For 13 films with (11-20) faces that contain carbon, the electron affinity, surface energy and ionisation energy were calculated with PBE using CP2K. The results are collected in the following table.

| crystal | crystal structure | film | electron affinity (eV) | surface energy (J/m²) | ionisation energy (eV) |
|---|---|---|---|---|---|
| In2CO(11-20) | R3m | 3.7 Å | 4.657 | 0.776 | 5.084 |
| Si3SnC4(11-20) | R3m | 8.1 Å | 5.019 | 2.138 | 5.045 |
| SiSnC2(11-20) | P6_3mc | 8.4 Å | 4.464 | 1.677 | 4.813 |
| WSiC2(11-20) | R3m | 6.2 Å | 4.594 | 1.949 | 4.671 |
| SnGeSiC(11-20) | P3m1 | 7.4 Å | 4.527 | 0.807 | 4.665 |
| Si3GeSnC3(11-20) | P3m1 | 6.8 Å | 4.213 | 0.807 | 4.641 |
| Si2GeSnC2(11-20) | P3m1 | 5.3 Å | 4.559 | 0.932 | 4.601 |
| SiGeC(11-20) | P3m1 | 10.0 Å | 4.263 | 0.587 | 4.454 |
| Si2GeC(11-20) | P3m1 | 6.9 Å | 4.139 | 0.274 | 4.221 |
| GePb4C3(11-20) | P3m1 | 9.8 Å | 4.129 | 0.556 | 4.192 |
| Sc2SeC(11-20) | R3m | 5.7 Å | 2.911 | 0.759 | 3.636 |
| BaCd2TeC(11-20) | P3m1 | 4.4 Å | 2.688 | 0.351 | 3.374 |
| Cs2PdC2(11-20) | P-3m1 | 5.8 Å | 0.536 | 0.146 | 1.476 |

Crystals with a higher ionisation energy tend to have a larger electron affinity as well. Comparing SiSnC2(11-20) with Si2GeSnC2(11-20) gives a counterexample. The ionisation energy is higher for SiSnC2(11-20) (4.813 eV against 4.601 eV), while the electron affinity is smaller (4.464 eV against 4.559 eV). The highest ionisation energy in the table belongs to In2CO(11-20), at 5.084 eV. The lowest belongs to Cs2PdC2(11-20), at 1.476 eV. Averaged over the 8 crystals that contain silicon, the ionisation energy is 4.639 eV. For the others the average is 3.552 eV.